For each of 14 crystals that contain carbon, the density of states near the Fermi level, elastic constant C33 and elastic constant C11 were calculated with r2SCAN, using the unnamed plane-wave code, and are entered in the table.

```
crystal    structure  DOS within 0.2 eV of the Fermi level (states/eV per atom)  C33 (GPa)  C11 (GPa)
TaC            P-62m                                                        0.6     582.56      303.4
HfTiPC        P4/mmm                                                        0.4     462.30      318.0
ZrWC            P3m1                                                        0.3     450.77      399.7
ZrHfCN          P3m1                                                        0.3     568.37      479.4
ZrZnAgC2       I-4m2                                                        0.4     158.64      136.1
Hf2TaNbC4     P4/mmm                                                        0.3     629.41      563.4
LiAuB2C2       P-3m1                                                        0.2      35.27      438.6
Hf2TaC3        P-3m1                                                        0.2     549.68      561.2
Nb4Ru2CN       P-3m1                                                        0.7     457.26      382.1
HfAl2W3C2       P3m1                                                        0.4     340.99      344.1
HfTi3C4       P4/mmm                                                        0.1     527.18      502.4
Nb2Si2C3      I4/mmm                                                        0.5     411.73      327.1
HfTaNb2C4     P4/mmm                                                        0.3     648.59      652.4
ZrHf2C2N        P3m1                                                        0.2     498.19      511.4
```

On the whole, crystals with a higher density of states near the Fermi level have a lower elastic constant C11, though not without exception. Compare Nb4Ru2CN with ZrZnAgC2: Nb4Ru2CN has the higher density of states near the Fermi level (0.7 states/eV per atom against 0.4 states/eV per atom) but the higher elastic constant C11 (382.1 GPa against 136.1 GPa).

HfTaNb2C4 and HfTi3C4 also go against the trend. HfTaNb2C4 has the higher density of states near the Fermi level (0.3 states/eV per atom against 0.1 states/eV per atom), yet its elastic constant C11 is higher (652.4 GPa against 502.4 GPa). Averaged over the 8 crystals that contain hafnium, the elastic constant C11 is 491.5 GPa. The remaining crystals average 331.2 GPa. Not all of these crystals need be possible to make. The calculations do not settle that, and some exist only on paper.